Below are the volume per atom and effective hole mass for 9 crystals that contain tantalum. All values were calculated with PBEsol using the unnamed code.

| crystal | structure | volume per atom (Å³) | hole mass (mₑ) |
|---|---|---|---|
| Ca2TaN3 | C2/m | 12.6 | 0.51 |
| LaTaPb2O6 | I4/m | 15.1 | 0.64 |
| TaAgS3 | R3c | 19.6 | 1.02 |
| LaTaSiGeO8 | I-4m2 | 12.1 | 1.20 |
| LaTaSi2O8 | I-4m2 | 11.7 | 1.24 |
| Sr5Ta2Nb2O15 | P-3m1 | 13.1 | 1.41 |
| Ta2NbSbO10 | Pmm2 | 12.4 | 1.86 |
| MgTiTa2O8 | P2 | 10.9 | 2.01 |
| ScTaO4 | Pnc2 | 11.5 | 2.51 |

Looking at the volume per atom column, the largest value belongs to TaAgS3 (19.6 Å³) and the smallest to MgTiTa2O8 (10.9 Å³). In most cases, a crystal with a larger effective hole mass has a smaller volume per atom. Against this tendency, TaAgS3 has a larger effective hole mass than Ca2TaN3 (1.02 mₑ against 0.51 mₑ) and still a larger volume per atom (19.6 Å³ against 12.6 Å³). Compare Sr5Ta2Nb2O15 and LaTaSiGeO8 as well. The effective hole mass of Sr5Ta2Nb2O15 (1.41 mₑ) is larger than that of LaTaSiGeO8 (1.20 mₑ), while the volume per atom of Sr5Ta2Nb2O15 is larger, with 13.1 Å³ against 12.1 Å³.